# Crystals that contain ruthenium and their calculated density and volume per atom

For 12 crystals that contain ruthenium, the table gives the density and volume per atom as obtained from PET-OMat-S calculations carried out with UPET.

```
crystal	density (g/cm³)	volume per atom (Å³)
La2Al3Ru (R-3m)	6.07	20.96
Al3Co2Ru (P4/mmm)	6.74	12.31
ZrVRuN3 (P-6)	7.28	10.84
RuSi (rock salt)	7.35	14.60
AlRu (CsCl type)	7.84	13.57
TiPtRuSi2 (I-4m2)	8.65	15.36
Co3RuN (C2)	8.79	11.03
ScRu3C (Pm-3m)	8.82	13.56
Ru4SiGe (P4/mmm)	9.07	15.41
CoNiRu6Si4 (Pm)	9.09	12.73
PtRu3Si3Ge (Pm)	9.49	14.33
Ti2RuRe (Heusler)	10.68	14.89
```

For these crystals, the density and the volume per atom appear to be unrelated. It is useful to keep in mind that density equals the mean atomic mass over the volume per atom. If the mass is given in u and the volume in Å³, a factor of 1.6605 converts the result to g/cm³.